Calculation setup: PBE, code Quantum ESPRESSO. The table gives band gaps for 15 crystals that contain oxygen. The input structures are LDA-relaxed. Mean atomic mass is fixed by composition and is listed for reference, not as a result.

```
crystal             band gap (eV)  mean atomic mass (u)
Ca2TaBiO6 (P4/mmm)          0.000                  56.6
MnAuC2O6 (R-3)              0.000                  37.2
TiWO5 (Amm2)                0.000                  44.5
SrFe2PbO6 (P4/mmm)          0.000                  50.3
HfVO4 (Pmc2_1)              0.000                  48.9
WMo2TeO12 (Imm2)            1.226                  43.5
ZrTiPb2O6 (P4/mmm)          1.669                  64.9
Ca2TaAlO6 (P4/mmm)          1.845                  38.4
ScVPb2O6 (Amm2)             1.886                  60.6
TiO2 (rutile)               1.946                  26.6
Ca2ScTaO6 (P4/mmm)          2.119                  40.2
ZrHfW2O10 (P1)              2.176                  57.0
ZrSnPb2O6 (P4mm)            2.418                  72.0
WAs2O7 (P2_1/c)             2.745                  44.6
ZrSiO4 (I4_1/amd)           4.873                  30.6
```

Sorted by mean atomic mass, the band gap values are scattered without a clear pattern. With mean atomic mass at 56.6 u and 57.0 u, Ca2TaBiO6 and ZrHfW2O10 are almost equal there, yet their band gap differs: 0.000 eV against 2.176 eV.